Each row is one of 13 crystals of space group P-3m1. The columns give the mean nearest-neighbour distance, density and density of states near the Fermi level. These were calculated in GPAW with PBE.

| crystal | mean nearest-neighbour distance (Å) | density (g/cm³) | DOS within 0.2 eV of the Fermi level (states/eV per atom) |
|---|---|---|---|
| Hf2Ta | 3.06 | 14.09 | 1.35 |
| Au3Bi2 | 2.88 | 13.26 | 0.49 |
| TiTa2 | 2.84 | 12.65 | 1.70 |
| Ga3Pt2 | 2.56 | 11.69 | 0.23 |
| TaNb2N3 | 2.20 | 10.52 | 0.45 |
| Nb2WC3 | 2.21 | 10.26 | 0.41 |
| In2CuAu | 2.71 | 9.59 | 0.45 |
| Cu3AuSn4 | 2.65 | 8.79 | 0.35 |
| Fe3Co2Ni | 2.46 | 8.21 | 1.24 |
| GePb2 | 2.78 | 7.39 | 0.23 |
| Ni2PtSi6 | 2.37 | 6.10 | 0.30 |
| LiAgB2C2 | 1.92 | 5.00 | 0.09 |
| SrAl2Ge2 | 2.71 | 4.02 | 0.12 |

The density of states near the Fermi level is highest for TiTa2 (1.70 states/eV per atom) and lowest for LiAgB2C2 (0.09 states/eV per atom). The density of states near the Fermi level and the density tend to rise together. A higher density of states near the Fermi level mostly goes with a higher density. Compare Fe3Co2Ni and Ga3Pt2. Fe3Co2Ni has a higher density of states near the Fermi level, 1.24 states/eV per atom against 0.23 states/eV per atom. Yet its density is lower, 8.21 g/cm³ against 11.69 g/cm³.